The table lists the volume per atom, elastic constant C13, elastic constant C44 and density of 10 crystals of space group R-3m. All values were calculated with PBEsol in VASP 6.6.1.

| crystal | volume per atom (Å³) | C13 (GPa) | C44 (GPa) | density (g/cm³) |
|---|---|---|---|---|
| Nb2W3 | 16.33 | 206 | 116.1 | 15.0 |
| Ta2Mo3 | 16.18 | 200 | 120.4 | 13.3 |
| ScGaCu2O4 | 11.79 | 109 | 23.0 | 5.4 |
| ZnPbSe2 | 22.98 | 51 | 29.7 | 7.8 |
| BaSrF4 | 17.59 | 49 | 30.7 | 4.7 |
| SnPb4Se3S2 | 26.89 | 44 | 49.8 | 7.7 |
| Mg2PI | 23.14 | 21 | 16.1 | 3.7 |
| Sr2PCl | 29.04 | 21 | 20.2 | 3.5 |
| K4BrCl3 | 31.61 | 14 | 14.0 | 2.3 |
| Cs2Sn2O3 | 25.54 | 4 | 10.0 | 5.1 |

Where the elastic constant C13 is higher, the elastic constant C44 is mostly higher too. Compare ScGaCu2O4 with SnPb4Se3S2. The elastic constant C13 of ScGaCu2O4 is higher, at 109 GPa versus 44 GPa. Its elastic constant C44, at 23.0 GPa versus 49.8 GPa, is lower all the same. The elastic constant C13 ranges from 4 GPa for Cs2Sn2O3 to 206 GPa for Nb2W3.